### Mean nearest-neighbour distance and density of crystals that contain lead

Calculated mean nearest-neighbour distance and density are tabulated for 9 crystals that contain lead. Calculations were done with PBE in the unnamed code.

\begin{tabular}{lrrr}
\hline
crystal & structure & mean nearest-neighbour distance (Å) & density (g/cm³) \\
\hline
Ti2SiPbO6 & P4/mmm & 2.102 & 5.90 \\
BaSrTiPbO6 & Pmm2 & 2.115 & 6.51 \\
HfPbO3 & cubic perovskite & 2.256 & 9.96 \\
Si5Pb3 & R3m & 2.512 & 5.65 \\
SrCaTi4Pb2O12 & I4/mmm & 2.122 & 6.29 \\
BaSr2Pb3O9 & P-3m1 & 2.297 & 7.43 \\
PbTiO3 & Amm2 & 1.980 & 7.70 \\
MgPb2F6 & I4/mmm & 2.221 & 7.19 \\
Sc2ZnPbO6 & P-6m2 & 2.068 & 5.87 \\
\hline
\end{tabular}

Of all entries, HfPbO3 has the highest density (9.96 g/cm³) and Si5Pb3 the lowest (5.65 g/cm³). No consistent trend links the density to the mean nearest-neighbour distance across these crystals.

PBE usually overestimates volumes slightly, and densities are then slightly too low.